### Table of transverse speed of sound, maximum zone-centre phonon frequency without LO shift and density for crystals that contain nitrogen

For 13 crystals that contain nitrogen, the transverse speed of sound, maximum zone-centre phonon frequency without LO shift and density were calculated with PET-OMAD-S, using UPET. The table collects the results. Some of the crystals listed exist only on paper. The calculations do not tell which of them can be made.

```
crystal,structure,transverse speed of sound (km/s),"max. phonon at Γ, no LO shift (cm⁻¹)",density (g/cm³)
Ta5MoN6,Pmm2,3.713,591.2,14.28
TaVN2,Pmm2,4.366,625.9,11.26
HfZnN2,I4_1/amd,3.167,556.7,10.22
Nb4CN,P2_1/m,2.823,658.0,8.10
ZrMoCN,R3m,4.250,631.8,8.03
Zr2MoN3,P-3m1,3.158,559.1,8.00
ScAl2BiN4,R-3m,4.115,666.7,6.93
Zr2Ti2NbN5,Immm,4.398,599.8,6.92
Si3Sn3N8,R3,3.608,933.2,5.39
Sc3ZrN4,Pm-3m,5.769,536.8,5.20
Si2Ge3SnN8,Pm,3.966,1009.5,4.91
ScAl2InN4,P3m1,3.815,767.7,4.44
Sr2NCl,R-3m,2.712,372.3,4.18
```

Sorting by maximum zone-centre phonon frequency without LO shift leaves the density without a recognisable pattern. Of all entries, Si2Ge3SnN8 shows the highest maximum zone-centre phonon frequency without LO shift and Sr2NCl the lowest maximum zone-centre phonon frequency without LO shift. For Ta5MoN6 and Zr2Ti2NbN5, the maximum zone-centre phonon frequencies without LO shift almost match at 591.2 cm⁻¹ and 599.8 cm⁻¹, yet the densities are clearly apart, 14.28 g/cm³ against 6.92 g/cm³.